# Results for films with (001) faces: surface energy, band gap and ionisation energy

Below are calculated values of the surface energy, band gap and ionisation energy for 6 films with (001) faces. The method is PBEsol, and the program is the unnamed code.

| crystal | crystal structure | film | surface energy (J/m²) | band gap (eV) | ionisation energy (eV) |
|---|---|---|---|---|---|
| Li2HIO(001) | Pnma | 13.0 Å | 0.22 | 3.9 | 5.8 |
| MgH2(001) | rutile | 9.0 Å | 0.77 | 3.3 | 5.4 |
| NbGaO4(001) | P2/c | 7.4 Å | 1.38 | 2.6 | 6.8 |
| Li2O(001) | Pnma | 5.8 Å | 0.60 | 2.4 | 3.6 |
| GeO2(001) | P4_12_12 | 10.8 Å | 1.54 | 2.1 | 8.1 |
| SnO2(001) | Pbcn | 5.2 Å | 1.40 | 1.0 | 7.4 |

At the top of the range in band gap stands Li2HIO(001), with 3.9 eV. At the bottom stands SnO2(001), with 1.0 eV. The table shows an inverse link. A higher surface energy mostly comes with a smaller band gap.

The tendency fails for MgH2(001) and Li2O(001). Of the two, MgH2(001) has the higher surface energy, with 0.77 J/m² against 0.60 J/m². But the band gap of MgH2(001) is larger: 3.3 eV against 2.4 eV. The surface energy is almost equal for NbGaO4(001) (1.38 J/m²) and SnO2(001) (1.40 J/m²). The band gap, however, is 2.6 eV for NbGaO4(001) and 1.0 eV for SnO2(001).